The table lists the band gaps of 7 crystals that contain magnesium, calculated with MVS in VASP. Structures come from a prior relaxation with HSE06. No calculation enters the mean atomic mass, which the formula alone fixes.

```
crystal    structure  mean atomic mass (u)  band gap (eV)
MgSiAs2        I-42d                 50.56            1.8
MgSiSb2        I-42d                 73.98            1.5
MgNbVO6           Cm                 29.35            3.0
MgVSbO6           Cm                 32.56            2.3
MgSiSbAs         P-4                 62.27            1.5
MgSiSbAs  I2_12_12_1                 62.27            1.4
MgVPO6            Cm                 22.47            2.7
```

Of all entries, MgNbVO6 reaches the largest band gap (3.0 eV) and MgSiSbAs (I2_12_12_1) the smallest (1.4 eV). Crystals with a larger band gap mostly have a lower mean atomic mass. MgSiSb2 and MgSiSbAs (I2_12_12_1) run against this tendency: MgSiSb2 has the larger band gap (1.5 eV against 1.4 eV), yet its mean atomic mass is higher, 73.98 u against 62.27 u. Averaged over the 3 crystals that contain vanadium, the band gap is 2.7 eV, against 1.6 eV for the rest.